For 12 crystals of space group I4/mcm that contain lead, the table gives the mean nearest-neighbour distance and formation energy as calculated with PET-OMat-S in UPET 0.3.1.

```
crystal  mean nearest-neighbour distance (Å)  formation energy (eV/atom)
BePbS2                                  2.40                      −0.571
MgPbS2                                  2.66                      −0.827
ZnPbSe2                                 2.71                      −0.488
CdPbS2                                  2.75                      −0.434
MgPbSe2                                 2.80                      −0.767
CoPb2                                   2.88                       0.297
HgPbSe2                                 2.89                      −0.237
RhPb2                                   2.95                      −0.061
PtPb2                                   2.99                      −0.152
CsPbCl3                                 3.04                      −1.711
KPb2Br5                                 3.05                      −1.273
CsPbBr3                                 3.18                      −1.454
```

No clear connection between the mean nearest-neighbour distance and the formation energy can be seen here.